Results for crystals that contain molybdenum: minimum direct gaps

The table lists the minimum direct gaps of 9 crystals that contain molybdenum, which we calculate with RPBE in GPAW. The crystal structures come from an earlier relaxation with rev-vdW-DF2. We add the mean atomic mass from the formula. It is not a result of the calculations.

<table>
<tr><th>crystal</th><th>structure</th><th>mean atomic mass (u)</th><th>minimum direct gap (eV)</th></tr>
<tr><td>MoSiAs2O8</td><td>Pm</td><td>33.49</td><td>1.61</td></tr>
<tr><td>MoO3</td><td>Pnma</td><td>35.99</td><td>2.41</td></tr>
<tr><td>MoSnS4</td><td>P-6m2</td><td>57.15</td><td>1.12</td></tr>
<tr><td>WMoTeSe3</td><td>P3m1</td><td>107.38</td><td>0.62</td></tr>
<tr><td>WMoTe2Se2</td><td>P3m1</td><td>115.49</td><td>1.11</td></tr>
<tr><td>MoTe2</td><td>P6_3/mmc</td><td>117.05</td><td>0.99</td></tr>
<tr><td>MoTe2</td><td>R3m</td><td>117.05</td><td>1.09</td></tr>
<tr><td>WMoTe4</td><td>Cm</td><td>131.70</td><td>1.00</td></tr>
<tr><td>WMoTe4</td><td>C2/m</td><td>131.70</td><td>0.95</td></tr>
</table>

The mean atomic mass tends to fall as the minimum direct gap rises: where the minimum direct gap is larger, the mean atomic mass is mostly lower. The tendency does not hold for WMoTe4 (Cm) and WMoTeSe3. Although WMoTe4 (Cm) has the larger minimum direct gap of the two, 1.00 eV against 0.62 eV, its mean atomic mass of 131.70 u is higher than the 107.38 u of WMoTeSe3. The 6 crystals that contain tellurium have a mean minimum direct gap of 0.96 eV, the others one of 1.71 eV. Calculations like these cannot tell whether every listed crystal can be made, and some exist only on paper.